## Calculated volume per atom and formation energy for crystals of four elements

This table reports calculated volume per atom and formation energy for 7 crystals of four elements. The calculations used PBEsol in VASP.

```
crystal,structure,volume per atom (Å³),formation energy (eV/atom)
CaZrAl2O6,R32,9.8,-3.19
Cu2SiGeO6,R3,9.3,-1.51
Hf2Sn2TeS7,Cm,23.8,-0.87
Si2SnS5O,P1,21.8,-0.81
TiW2CN2,Amm2,10.0,-0.67
Zn2BeTeSe2,P3m1,22.3,-0.57
La2HgSi2Pb,Imm2,25.2,-0.47
```

The formation energy of La2HgSi2Pb, -0.47 eV/atom, is the highest formation energy in the set. At the other end lies CaZrAl2O6, with -3.19 eV/atom. For the majority of entries, a higher formation energy is accompanied by a larger volume per atom.

The tendency does not hold for TiW2CN2 relative to Hf2Sn2TeS7: with -0.67 eV/atom against -0.87 eV/atom, TiW2CN2 has the higher formation energy, but its volume per atom of 10.0 Å³ is smaller than that of Hf2Sn2TeS7, 23.8 Å³. The mean formation energy is -1.84 eV/atom among the 3 crystals that contain oxygen and -0.65 eV/atom among the remainder.